Crystals that contain oxygen: band gaps

This table records the band gaps calculated for 9 crystals that contain oxygen. Quantum ESPRESSO was used with PBE+D3(BJ) throughout. The crystal structures had been relaxed with PBE before these calculations. The mean atomic mass in the table was not a result of the calculations but followed from the formula.

| crystal | structure | band gap (eV) | mean atomic mass (u) |
|---|---|---|---|
| SrSnO3 | cubic perovskite | 0.976 | 51 |
| AuSn2PO6 | Pmm2 | 0.248 | 56 |
| MgZn4SnO6 | Cm | 0.616 | 42 |
| AuSn2AsO6 | Pmm2 | 0.251 | 61 |
| La2CuO4 | I4/mmm | 0.000 | 58 |
| SrSnO3 | I4/mcm | 1.543 | 51 |
| CdO | wurtzite | 0.000 | 64 |
| Li2SO4 | P2_1/c | 6.135 | 16 |
| AlInO3 | Cm | 1.650 | 38 |

In most cases, a larger band gap went with a lower mean atomic mass. One counterexample was SrSnO3 (I4/mcm), whose band gap of 1.543 eV was larger than that of MgZn4SnO6, at 0.616 eV. Its mean atomic mass, 51 u, was nevertheless higher than the 42 u found for MgZn4SnO6.